### Table of maximum zone-centre phonon frequency without LO shift, elastic constant C33 and elastic constant C13 for crystals that contain indium

Calculations with PET-OMAD-S in UPET supplied the maximum zone-centre phonon frequency without LO shift, elastic constant C33 and elastic constant C13 of the 10 crystals that contain indium shown in the table.

| crystal | structure | max. phonon at Γ, no LO shift (cm⁻¹) | C33 (GPa) | C13 (GPa) |
|---|---|---|---|---|
| Mg3In2 | R-3m | 216.90 | 64 | 28.0 |
| InAs | wurtzite | 209.44 | 99 | 29.9 |
| Al2GaIn2As5 | R3m | 361.68 | 117 | 33.1 |
| InB3Sb4 | R3m | 610.41 | 84 | 42.8 |
| Al5In2P7 | R3m | 454.38 | 147 | 43.5 |
| In2AgAsSe2 | I-4m2 | 214.51 | 65 | 44.3 |
| GaInAs2 | P-4m2 | 236.39 | 85 | 44.8 |
| LaIn3Si2 | P6/mmm | 265.99 | 95 | 49.1 |
| GaInO3 | R3c | 626.09 | 234 | 102.1 |
| InBN2 | P3m1 | 1131.76 | 547 | 110.1 |

Where the elastic constant C33 is higher, the maximum zone-centre phonon frequency without LO shift is usually higher too. Take InAs and InB3Sb4. The elastic constant C33 of InAs is higher, 99 GPa against 84 GPa, but its maximum zone-centre phonon frequency without LO shift, 209.44 cm⁻¹, is lower than that of InB3Sb4, 610.41 cm⁻¹.